A table of lattice parameter a, formation energy and density for crystals of space group Fd-3m that contain oxygen

Using SIESTA with WC, the lattice parameter a, formation energy and density were calculated for 8 crystals of space group Fd-3m that contain oxygen. The table below shows what came out. The mean atomic mass in the table comes from the formula of each crystal, not from the calculations.

```
crystal     a (Å)  formation energy (eV/atom)  mean atomic mass (u)  density (g/cm³)
Nb2Cd2O7  10.3853                     -2.2342                 47.51             6.20
Ta2Cd2O7  10.3810                     -2.3929                 63.52             8.30
Cd2Re2O7  10.2457                     -1.4800                 64.48             8.76
Mn2Cd2O7   9.7888                     -1.4412                 40.61             6.33
LiO2       9.1924                      0.2084                 12.98             1.33
AuO2       9.1186                      0.2517                 76.32             8.02
AgO2       8.9555                      0.3018                 46.62             5.17
GeO2       8.0218                     -1.3280                 34.88             2.69
```

Among these crystals, the lattice parameter a is largest for Nb2Cd2O7, where it reaches 10.3853 Å. It is smallest for GeO2, at 8.0218 Å. In this table, a higher formation energy mostly comes with a smaller lattice parameter a. We should read this as a tendency, since not every pair of crystals follows it. We can see an exception when we compare AuO2 with GeO2. AuO2 has the higher formation energy (0.2517 eV/atom against -1.3280 eV/atom), and yet its lattice parameter a of 9.1186 Å is larger than the 8.0218 Å of GeO2. On average, the lattice parameter a is 10.2002 Å for the 4 crystals that contain cadmium and 8.8221 Å for all the others.